## Crystals that contain selenium compared by formation energy, Fermi velocity, volume per atom and density

The following table gives formation energy, Fermi velocity, volume per atom and density for each of 10 crystals that contain selenium, as calculated at the PBE+D3(BJ) level in the unnamed plane-wave code.

```
crystal  structure  formation energy (eV/atom)  mean Fermi velocity (×10⁵ m/s)  volume per atom (Å³)  density (g/cm³)
VSeS          P3m1                       −0.84                            3.12                17.386              5.2
GeSe2    CdI2 type                       −0.16                            3.31                22.223              5.7
TaSe2    CdI2 type                       −0.80                            5.72                20.987              8.9
WSe3     ReO3 type                        0.30                            5.82                29.461              5.9
TiTeSe        P3m1                       −0.92                            3.85                23.021              6.1
FeSe2    CdI2 type                       −0.27                            1.95                17.782              6.7
NbSe2    CdI2 type                       −0.83                            5.14                20.740              6.7
RuSe2    CdI2 type                       −0.16                            2.91                18.820              7.6
TiSeS          R3m                       −1.14                            2.03                19.780              4.4
NbSeS          R3m                       −1.02                            2.30                19.734              5.7
```

At the upper end of the Fermi velocity column stands WSe3 with 5.82 ×10⁵ m/s. At the lower end stands FeSe2 with 1.95 ×10⁵ m/s. There is a general tendency for the Fermi velocity to be higher in crystals whose volume per atom is larger. An exception is found in TiSeS and VSeS. The volume per atom is 19.780 Å³ for TiSeS and 17.386 Å³ for VSeS, so TiSeS has the larger volume per atom, while its Fermi velocity, 2.03 ×10⁵ m/s, is lower than that of VSeS, 3.12 ×10⁵ m/s. A further exception appears for GeSe2 and NbSe2. Here GeSe2 has a larger volume per atom, 22.223 Å³ compared with 20.740 Å³, but a Fermi velocity that is lower, 3.31 ×10⁵ m/s compared with 5.14 ×10⁵ m/s.